Tabulated density and mean nearest-neighbour distance for crystals that contain hafnium

In the table that follows, 9 crystals that contain hafnium are listed together with their density and mean nearest-neighbour distance, as calculated with PBEsol0 in the unnamed plane-wave code. Unlike the other quantities, the mean atomic mass follows from the formula and is not a calculated result.

```json
[
  {"crystal": "HfS2", "structure": "Pca2_1", "density (g/cm³)": 7.0, "mean atomic mass (u)": 80.87, "mean nearest-neighbour distance (Å)": 2.5092},
  {"crystal": "HfZn2SnO6", "structure": "R3", "density (g/cm³)": 7.8, "mean atomic mass (u)": 52.40, "mean nearest-neighbour distance (Å)": 2.0196},
  {"crystal": "HfSe2", "structure": "Pca2_1", "density (g/cm³)": 8.4, "mean atomic mass (u)": 112.14, "mean nearest-neighbour distance (Å)": 2.6238},
  {"crystal": "HfZnO3", "structure": "R-3", "density (g/cm³)": 8.6, "mean atomic mass (u)": 58.37, "mean nearest-neighbour distance (Å)": 2.0220},
  {"crystal": "HfO2", "structure": "rutile", "density (g/cm³)": 9.4, "mean atomic mass (u)": 70.16, "mean nearest-neighbour distance (Å)": 2.0750},
  {"crystal": "Hf3PbO8", "structure": "Immm", "density (g/cm³)": 9.5, "mean atomic mass (u)": 72.56, "mean nearest-neighbour distance (Å)": 2.0787},
  {"crystal": "HfPbO4", "structure": "I4_1md", "density (g/cm³)": 9.7, "mean atomic mass (u)": 74.95, "mean nearest-neighbour distance (Å)": 2.0846},
  {"crystal": "HfPb3O8", "structure": "Immm", "density (g/cm³)": 9.7, "mean atomic mass (u)": 77.34, "mean nearest-neighbour distance (Å)": 2.0961},
  {"crystal": "HfO2", "structure": "Pca2_1", "density (g/cm³)": 10.7, "mean atomic mass (u)": 70.16, "mean nearest-neighbour distance (Å)": 2.0516}
]
```

The mean atomic mass and the mean nearest-neighbour distance are broadly related in the same sense, a higher mean atomic mass usually going with a larger mean nearest-neighbour distance. In the series HfO2 (Pca2_1) 2.0516 Å, HfS2 2.5092 Å, HfSe2 2.6238 Å, in which a single element is replaced by the next one down its group, the mean nearest-neighbour distance rises at each step. At one end of the range lies HfSe2, with a mean nearest-neighbour distance of 2.6238 Å, and at the other end lies HfZn2SnO6, with a mean nearest-neighbour distance of 2.0196 Å.